Films with (0001) faces: work function and density of states near the Fermi level

For 10 films with (0001) faces, the table gives the work function and density of states near the Fermi level as calculated in CP2K at the LDA level.

| crystal | crystal structure | film | work function (eV) | DOS within 0.2 eV of the Fermi level (states/eV per atom) |
|---|---|---|---|---|
| Al(0001) | P6_3/mmc | 7.1 Å | 3.943 | 0.36 |
| In(0001) | – | 14 Å, In at the surface | 4.068 | 0.50 |
| Al2In3(0001) | – | 14 Å, Al at the surface | 4.271 | 0.43 |
| In3Bi2(0001) | – | 14 Å, Bi at the surface | 4.419 | 0.49 |
| Sb(0001) | R-3m | 14.7 Å | 4.433 | 0.13 |
| Cu2Sn3(0001) | P6_3/mmc | 12.6 Å | 4.433 | 0.50 |
| In3Sn2(0001) | – | 14 Å, Sn at the surface | 4.450 | 0.56 |
| SnSb(0001) | – | 7 Å, Sn at the surface | 4.586 | 0.65 |
| Ag(0001) | hcp | 11.8 Å | 4.929 | 0.29 |
| Cu3Sn(0001) | P6_3/mmc | 6.3 Å | 4.946 | 0.37 |

Of all entries, Cu3Sn(0001) has the largest work function (4.946 eV) and Al(0001) the smallest work function (3.943 eV). Sorting the rows by work function leaves the density of states near the Fermi level without any recognisable pattern. The work function hardly separates In3Bi2(0001) (4.419 eV) from Sb(0001) (4.433 eV). Their densities of states near the Fermi level, 0.49 states/eV per atom and 0.13 states/eV per atom, are clearly apart.